Minimum optical phonon frequency, density and maximum zone-centre phonon frequency without LO shift across crystals that contain aluminium

We calculated the minimum optical phonon frequency, density and maximum zone-centre phonon frequency without LO shift of 9 crystals that contain aluminium with PET-OMAD-S, using UPET 0.3.1, and collect the values below. The mean atomic mass listed here is derived from the formula rather than calculated.

| crystal | min. optical phonon at Γ (cm⁻¹) | density (g/cm³) | max. phonon at Γ, no LO shift (cm⁻¹) | mean atomic mass (u) |
|---|---|---|---|---|
| AlB5As3N3 (Cm) | 176.8 | 4.628 | 905 | 29.0 |
| Al2Ni (P-3m1) | 168.2 | 4.619 | 356 | 37.6 |
| AlGa2AsN4 (P-4m2) | −170.3 | 5.117 | 664 | 37.2 |
| AlGaSbN (P-6m2) | −382.9 | 4.746 | 445 | 58.1 |
| AlGaO3 (R32) | 187.7 | 5.256 | 693 | 28.9 |
| Al2CuPt (P-3m1) | 127.7 | 8.138 | 269 | 78.1 |
| AlGa2As3 (Imm2) | 72.0 | 4.748 | 347 | 65.2 |
| Al6Cu2Rh (P2/m) | 81.9 | 4.497 | 382 | 43.5 |
| AlGaAsN (P-6m2) | −372.4 | 4.623 | 491 | 46.4 |

Of all entries, AlB5As3N3 has the highest maximum zone-centre phonon frequency without LO shift, 905 cm⁻¹, and Al2CuPt the lowest, 269 cm⁻¹. In most pairs of crystals, the one with the higher mean atomic mass has the lower maximum zone-centre phonon frequency without LO shift. An exception appears between AlGaSbN (mean atomic mass 58.1 u, maximum zone-centre phonon frequency without LO shift 445 cm⁻¹) and Al2Ni (mean atomic mass 37.6 u, maximum zone-centre phonon frequency without LO shift 356 cm⁻¹). The mean atomic mass is higher for AlGaSbN, but its maximum zone-centre phonon frequency without LO shift is higher. Among the 4 crystals that contain nitrogen, the maximum zone-centre phonon frequency without LO shift averages 626 cm⁻¹. Outside this group the average is 409 cm⁻¹. Al2Ni and AlGa2AsN4 nearly match in mean atomic mass (37.6 u and 37.2 u). In maximum zone-centre phonon frequency without LO shift they are clearly apart, with 356 cm⁻¹ for Al2Ni and 664 cm⁻¹ for AlGa2AsN4.

The phonon table lists imaginary frequencies as negative values. Any such value shows that the structure in its present form is not stable.